Single layers, with electron affinity, band gap and ionisation energy

Calculated electron affinity, band gap and ionisation energy are tabulated for 10 single layers. Calculations were done with LDA in SIESTA. Relaxation of the structures was done earlier, with PBE+D3(BJ), a different method.

| crystal | electron affinity (eV) | band gap (eV) | ionisation energy (eV) |
|---|---|---|---|
| As | 4.088 | 0.27 | 4.36 |
| CuTe2Cl | 4.371 | 0.92 | 5.29 |
| Sb2Se3 | 4.597 | 0.80 | 5.40 |
| CaAsTe3 | 5.085 | 0.72 | 5.80 |
| Bi2Se3 | 5.361 | 0.89 | 6.25 |
| Hf2TiSnS8 | 5.879 | 0.49 | 6.37 |
| ZrHf4S10 | 5.420 | 0.99 | 6.41 |
| Li2ReCl6 | 5.686 | 0.76 | 6.45 |
| NaLiNb2Br12 | 5.378 | 1.37 | 6.74 |
| SnS2 | 5.451 | 1.40 | 6.85 |

The highest ionisation energy is found for SnS2 (6.85 eV), the lowest for As (4.36 eV). A tendency is seen: as the ionisation energy rises, the electron affinity mostly rises with it.

Against this trend, the electron affinity of NaLiNb2Br12 (5.378 eV) is smaller than that of Hf2TiSnS8 (5.879 eV), even though the ionisation energy of NaLiNb2Br12 (6.74 eV) is higher than that of Hf2TiSnS8 (6.37 eV). The mean ionisation energy is 6.54 eV for the 3 crystals that contain sulfur and 5.76 eV for all others.